**Computed mean nearest-neighbour distance and surface energy of films that contain iridium**

The table lists 9 films that contain iridium together with their mean nearest-neighbour distance and surface energy, calculated with SevenNet-0 in SevenNet.

```
crystal         crystal structure   film  mean nearest-neighbour distance (Å)  surface energy (J/m²)
Pt4Ir(001)                   I4/m  3.9 Å                                 2.66                   1.89
Au2PtIr(11-20)              P-6m2  5.5 Å                                 2.63                   1.48
CoIr(10-10)             NiAs type  6.9 Å                                 2.51                   2.32
HfIrSi2(100)               Pmn2_1  6.1 Å                                 2.50                   1.06
IrAs2(001)                 P2_1/c  5.7 Å                                 2.42                   0.83
Ba2IrO4(100)               I4/mmm  4.0 Å                                 2.19                   0.50
Na4IrO4(001)                 I4/m  7.1 Å                                 2.10                   0.37
IrO2(001)                    Pa-3  9.7 Å                                 1.96                   1.04
RhIrO4(010)                  Cmmm  6.4 Å                                 1.95                   0.84
```

The largest mean nearest-neighbour distance in the table belongs to Pt4Ir(001), with 2.66 Å, and the smallest to RhIrO4(010), with 1.95 Å. The mean nearest-neighbour distance and the surface energy tend to rise together across the table.

An exception is IrAs2(001) compared with IrO2(001). Although IrAs2(001) has the larger mean nearest-neighbour distance, 2.42 Å against 1.96 Å, its surface energy of 0.83 J/m² is lower than the 1.04 J/m² of IrO2(001). The mean nearest-neighbour distance hardly distinguishes CoIr(10-10) from HfIrSi2(100) (2.51 Å against 2.50 Å). The surface energy, however, is 2.32 J/m² for CoIr(10-10) and 1.06 J/m² for HfIrSi2(100).